# Calculated mean nearest-neighbour distance and formation energy of crystals of space group P3m1

For 18 crystals of space group P3m1, the mean nearest-neighbour distance and formation energy were calculated with PBE+D3(BJ) using VASP and are given below. The column of mean atomic mass is taken from the formulae and does not depend on the calculations.

| crystal | mean nearest-neighbour distance (Å) | mean atomic mass (u) | formation energy (eV/atom) |
|---|---|---|---|
| BiTeI | 3.120 | 154.5 | -0.4988 |
| CdI2 | 3.001 | 122.1 | -0.8615 |
| Sb2TeSe | 2.934 | 112.5 | -0.1607 |
| BiSb2Se3 | 2.881 | 114.9 | -0.2756 |
| ZrTiBr2 | 2.683 | 74.7 | -0.9876 |
| Ta2Nb2Te3Se5 | 2.661 | 110.4 | -0.6352 |
| Ga4Tl4Se7S | 2.586 | 105.1 | -0.3181 |
| Nb2Se3S | 2.551 | 75.8 | -0.9240 |
| NbSbS4 | 2.547 | 57.2 | -0.6230 |
| MgCdAsCl | 2.546 | 61.8 | -0.5510 |
| Ta2W2Se7S | 2.543 | 109.5 | -0.7156 |
| MoTeS | 2.540 | 85.2 | -0.5745 |
| Ga8Te4SeS3 | 2.484 | 77.7 | -0.4321 |
| NbMo2Se3S3 | 2.464 | 68.7 | -0.8879 |
| MoSeS | 2.454 | 69.0 | -0.8340 |
| Ti2ReWS8 | 2.406 | 60.2 | -0.9619 |
| Al2As3P4N3 | 2.118 | 37.1 | 0.2162 |
| ZnCdNCl | 2.117 | 56.8 | -0.1107 |

The formation energy ranges from -0.9876 eV/atom for ZrTiBr2 to 0.2162 eV/atom for Al2As3P4N3. Within this set, the mean nearest-neighbour distance gives no clear indication of the formation energy.